The table below lists the maximum atomic spin moment and band gap of 8 crystals that contain cobalt, all of which were calculated with HSE03 in the unnamed code. These calculations start from crystal structures which had been relaxed with r2SCAN beforehand.

| crystal | structure | max. spin moment of an atom (μB) | band gap (eV) |
|---|---|---|---|
| Al2CoO4 | spinel | 2.50 | 4.5 |
| Ti2CoNiO6 | R3 | 2.58 | 3.3 |
| Ga2CoO4 | spinel | 2.52 | 3.1 |
| Fe2CoO4 | spinel | 4.06 | 1.9 |
| CsLiCoF4 | P4/mmm | 2.59 | 0.0 |
| ZrCoF6 | Fm-3m | 2.68 | 0.0 |
| V2CoO4 | spinel | 2.52 | 0.0 |
| LiCo2O4 | spinel | 0.31 | 0.0 |

In this table, the band gap and the maximum atomic spin moment do not seem to be related in any clear way.